Calculated lattice parameter a, effective hole mass and effective electron mass of crystals of space group I-42m that contain selenium

The table below lists the lattice parameter a, effective hole mass and effective electron mass of 14 crystals of space group I-42m that contain selenium, as calculated with PBE in VASP.

| crystal | a (Å) | hole mass (mₑ) | electron mass (mₑ) |
|---|---|---|---|
| GaInTl2Se4 | 8.25 | 0.6 | 0.390 |
| BaLi2SnSe4 | 7.16 | 0.8 | 0.462 |
| Y2ZnSe4 | 6.83 | 0.9 | 0.734 |
| Zr3HfSe8 | 6.58 | 0.3 | 0.207 |
| Mg4TeSe2S | 6.06 | 0.6 | 0.202 |
| Ca2GaCuSe4 | 6.06 | 3.8 | 0.186 |
| Sc2ZnSe4 | 5.98 | 2.1 | 0.658 |
| Li3PSe4 | 5.96 | 1.0 | 1.078 |
| Zn2InAgSe4 | 5.93 | 0.1 | 0.048 |
| ZnIn2Se4 | 5.87 | 0.3 | 0.112 |
| LiZn2InSe4 | 5.84 | 0.3 | 0.144 |
| Zn4TeSe2S | 5.78 | 0.2 | 0.101 |
| MgGa2Se4 | 5.55 | 0.7 | 0.140 |
| ZnGa2Se4 | 5.53 | 0.3 | 0.120 |

- GaInTl2Se4 stands at the upper end of the range, with a lattice parameter a of 8.25 Å, and ZnGa2Se4 at the lower end, with 5.53 Å.
- The effective electron mass and the lattice parameter a rise together in most cases, though not in every pair of crystals.
- One departure concerns Li3PSe4 and GaInTl2Se4. With an effective electron mass of 1.078 mₑ, Li3PSe4 exceeds GaInTl2Se4 (0.390 mₑ), while its lattice parameter a, at 5.96 Å, is smaller than that of GaInTl2Se4, at 8.25 Å.